Point defects in crystals that contain selenium compared by change in volume per atom and distance to the site's neighbours

The table lists the change in volume per atom and distance to the site's neighbours of 17 point defects in crystals that contain selenium, calculated with PBEsol in VASP.

```
crystal     crystal structure                                                                 defect  change in volume (%)  mean distance to neighbours (Å)
MgHgTeSe                  R3m                                             Cu-doped, cell of 28 atoms                 -3.00                            2.460
BaTeSe                     Cc                                                               12.5% Cl                 -2.03                            3.040
SnPbSeS                  Pmm2                                                                  25% P                 -1.88                            2.909
Pb6Te5Se                 P2/m                                              S-doped, cell of 24 atoms                 -1.50                            3.078
Zn2SeS                    R3m                                              P-doped, cell of 28 atoms                 -1.07                            2.288
Li2HfPbSe4               Pmm2                                             Bi-doped, cell of 32 atoms                 -1.02                            2.792
ZnIn2Se4                  I-4                                             Hg-doped, cell of 35 atoms                 -0.59                            2.648
ZnCd5Te5Se               P3m1                                             Sb-doped, cell of 36 atoms                 -0.32                            2.736
Pb4Se3S                 Pm-3m                                             Bi-doped, cell of 32 atoms                 -0.26                            2.974
Al2CdSe4                  I-4                                             Ga-doped, cell of 35 atoms                  0.06                            2.423
Ti3Te2Se2                  Pm                                                                 25% Br                  0.17                            2.673
ZnSe                 wurtzite  As-doped, +0.75% biaxial strain in the (0001) plane, cell of 36 atoms                  0.20                            2.395
TlMo6Se8                  R-3                                             Br-doped, cell of 30 atoms                  0.60                            2.549
BeSe                 wurtzite     Bi-doped, −3% biaxial strain in the (0001) plane, cell of 36 atoms                  1.38                            2.397
Cd2SeS                   P3m1                                             Bi-doped, cell of 36 atoms                  1.43                            2.801
Cd6Se5S                    Cm                                                                 20% Cl                  2.48                            2.738
TiSe                     Pnma                                                                 25% Sn                 12.40                            2.976
```

Across this table, change in volume per atom and distance to the site's neighbours vary without a clear connection. TiSe with 25% Sn has the largest change in volume per atom in the table, 12.40 %. Cu-doped MgHgTeSe has the smallest change in volume per atom, -3.00 %.